### Computed density and mean nearest-neighbour distance for a set of crystals that contain lead

We calculate the density and mean nearest-neighbour distance of 10 crystals that contain lead with WC, using Quantum ESPRESSO 7.5, and collect the results in the table below. The mean atomic mass is not a result of the calculations. It follows directly from the formula.

| crystal | structure | mean atomic mass (u) | density (g/cm³) | mean nearest-neighbour distance (Å) |
|---|---|---|---|---|
| CaTi2PbO6 | Pmm2 | 43.90 | 5.771 | 1.9639 |
| Sr2SnPbO6 | I4/m | 59.71 | 7.085 | 2.1760 |
| BaZr2PbO6 | P4/mmm | 62.30 | 7.144 | 2.2516 |
| NaRePb2O6 | Fm-3m | 71.96 | 8.981 | 2.1014 |
| PbS | rock salt | 119.63 | 7.734 | 2.9505 |
| HgPbSe2 | P3m1 | 141.43 | 7.042 | 2.7224 |
| PdPb | NiAs type | 156.81 | 12.061 | 2.7918 |
| PbSb | rock salt | 164.48 | 8.890 | 3.1319 |
| PbTe | rock salt | 167.40 | 8.317 | 3.2212 |
| PbTe | NiAs type | 167.40 | 8.180 | 3.2430 |

The mean nearest-neighbour distance is largest for PbTe (NiAs type), at 3.2430 Å, and smallest for CaTi2PbO6, at 1.9639 Å. In general, a higher mean atomic mass goes with a larger mean nearest-neighbour distance in this table. The tendency breaks for NaRePb2O6 and Sr2SnPbO6. With 71.96 u against 59.71 u, the mean atomic mass of NaRePb2O6 is higher, yet its mean nearest-neighbour distance (2.1014 Å) is smaller than that of Sr2SnPbO6 (2.1760 Å).